Crystals of space group Pna2_1: formation energy, mean nearest-neighbour distance and lattice parameter b

Here are formation energy, mean nearest-neighbour distance and lattice parameter b for 9 crystals of space group Pna2_1. None of these are measured. They were calculated with PET-OMAD-S in UPET 0.3.1.

\begin{tabular}{lrrr}
\hline
crystal & formation energy (eV/atom) & mean nearest-neighbour distance (Å) & b (Å) \\
\hline
MgSiN2 & -1.3073 & 1.8275 & 6.48 \\
ScBN2 & -1.2954 & 1.6893 & 6.39 \\
ScGaN2 & -1.1596 & 1.9780 & 6.78 \\
ZnSiN2 & -0.9328 & 1.8148 & 6.25 \\
ScInN2 & -0.8925 & 2.1052 & 7.05 \\
InAlN2 & -0.7480 & 1.9572 & 6.64 \\
MgSiP2 & -0.4132 & 2.3106 & 8.04 \\
ZnSnN2 & -0.0835 & 2.0444 & 6.72 \\
MgSiSb2 & -0.0239 & 2.6236 & 8.93 \\
\hline
\end{tabular}

The largest lattice parameter b in the table belongs to MgSiSb2. The smallest belongs to ZnSiN2. Crystals with a larger lattice parameter b mostly have a larger mean nearest-neighbour distance as well. ScBN2 and ZnSiN2 are one exception. The lattice parameter b of ScBN2 is larger (6.39 Å against 6.25 Å). But its mean nearest-neighbour distance is smaller (1.6893 Å against 1.8148 Å). For the 3 crystals that contain magnesium, the mean lattice parameter b comes to 7.82 Å. For all other crystals, it comes to 6.64 Å.